**Computed work function and density of states near the Fermi level of films with (110) faces**

This memo reports work function and density of states near the Fermi level for 9 films with (110) faces. All values come from LDA calculations in VASP. The crystal structures come from an earlier relaxation with r2SCAN.

```
crystal,crystal structure,film,work function (eV),DOS within 0.2 eV of the Fermi level (states/eV per atom)
Li2CdGe(110),Heusler,9.0 Å,3.680,0.3
Ag8Au(110),I4/mmm,12.2 Å,4.685,0.3
Al3NiCuPt(110),P4mm,8.4 Å,4.908,0.3
TiSi(110),Pnma,9.5 Å,4.275,0.6
CoNiSiGe(110),Pmm2,6.7 Å,4.962,0.6
MnRhSb(110),half-Heusler,10.6 Å,4.694,0.7
WMo2(110),I4/mmm,11.1 Å,4.843,0.8
NbMo(110),CsCl type,13.6 Å,4.769,0.8
Zr3Si(110),P4_2/n,7.7 Å,3.667,1.1
```

CoNiSiGe(110) has the largest work function in the table, at 4.962 eV, and Zr3Si(110) the smallest, at 3.667 eV. Across the table, the density of states near the Fermi level and the work function vary without a clear connection.